## Point defects in crystals that contain zinc: defect formation energy and gap between filled and empty levels

The table lists defect formation energy and gap between filled and empty levels for 13 point defects in crystals that contain zinc, calculated with PBEsol in VASP.

```
crystal     crystal structure                                                                                        defect  defect formation energy (eV)  gap between filled and empty levels (eV)
Zn2Al3InO8                 Cm                                                    Al vacancy (site 3 of 3), cell of 27 atoms                        11.488                                       0.0
MgZnSiO4                 Imma                                                                  Zn vacancy, cell of 27 atoms                         5.031                                       0.0
MgZnCdO3                 Imm2                                                                  Cd vacancy, cell of 29 atoms                         4.859                                       0.0
HfZn2SnO6                  R3                                                     O vacancy (3-fold site), cell of 39 atoms                         4.384                                       2.1
Zn2Al3GaO8                 Cm                                                     O vacancy (site 7 of 8), cell of 27 atoms                         4.087                                       2.3
ZnGeN2                    R3m                        Zn vacancy, −0.8% biaxial strain in the (0001) plane, cell of 27 atoms                         4.007                                       0.0
ZnCdSe2                   R3m  Se vacancy (next to 3 Cd and 1 Zn), +2% biaxial strain in the (0001) plane, cell of 27 atoms                         2.333                                       1.3
Zn3Cd2S5                  R3m                                                     S vacancy (site 1 of 5), cell of 29 atoms                         2.116                                       1.6
Zn3TeSeS                 P3m1                                                           Te-on-Se antisite, cell of 24 atoms                         0.666                                       0.4
Zn2TeSe                   R3m                                                           Te-on-Se antisite, cell of 28 atoms                         0.454                                       0.7
MgZn2CdO4                P3m1                                                           Zn-on-Cd antisite, cell of 32 atoms                        −1.140                                       0.6
Zn2SeS                   P3m1                      F interstitial, +3% biaxial strain in the (0001) plane, cell of 37 atoms                        −1.214                                       0.0
CaZnO2                   P3m1                                             Ca-on-Zn antisite (site 2 of 3), cell of 36 atoms                        −3.481                                       1.4
```

Defect formation energy and gap between filled and empty levels look unrelated across these entries. The defect formation energy is highest for the Al vacancy in Zn2Al3InO8 at 11.488 eV and lowest for the Ca-on-Zn antisite in CaZnO2 at −3.481 eV. The O vacancy in Zn2Al3GaO8 and the Zn vacancy in ZnGeN2 have nearly the same defect formation energy, 4.087 eV and 4.007 eV, but clearly different gaps between filled and empty levels, 2.3 eV and 0.0 eV.

Defect energies are for neutral defects, with atoms exchanged with the pure elements.